This table lists the change in volume per atom and distance to the site's neighbours of 11 point defects in crystals that contain tin, as calculated with PBE in VASP.

| crystal | crystal structure | defect | change in volume (%) | mean distance to neighbours (Å) |
|---|---|---|---|---|
| SiSnC2 | P6_3mc | 12.5% Bi | 1.7 | 2.288 |
| Si4SnC5 | P3m1 | Al-doped, cell of 40 atoms | −2.0 | 1.980 |
| Ge4SnTe5 | Cm | 10% Bi | 0.7 | 3.092 |
| Si5Ge3Sn2 | R3m | Sb-doped, cell of 30 atoms | 2.4 | 2.744 |
| HfSnPb2O6 | Amm2 | 16.7% N | 1.8 | 2.189 |
| Co3Sn2S2 | R-3m | 25% Sb | 0.3 | 2.748 |
| MgCu4Sn | F-43m | Li-doped, cell of 24 atoms | −0.7 | 2.951 |
| Sn4Se3S5 | Cm | 12.5% Bi | 1.9 | 2.804 |
| Ni3SnPbS2 | R-3m | Cu-doped, cell of 28 atoms | −3.5 | 2.698 |
| Mg2GeSnN4 | Pc | 12.5% C | 2.0 | 2.158 |
| SiGeSn | P3m1 | Al-doped, cell of 36 atoms | −0.2 | 2.525 |

In these data, distance to the site's neighbours and change in volume per atom do not appear to be related in any clear way. With 2.4 %, Sb-doped Si5Ge3Sn2 has the largest change in volume per atom listed, while Cu-doped Ni3SnPbS2 has the smallest at −3.5 %.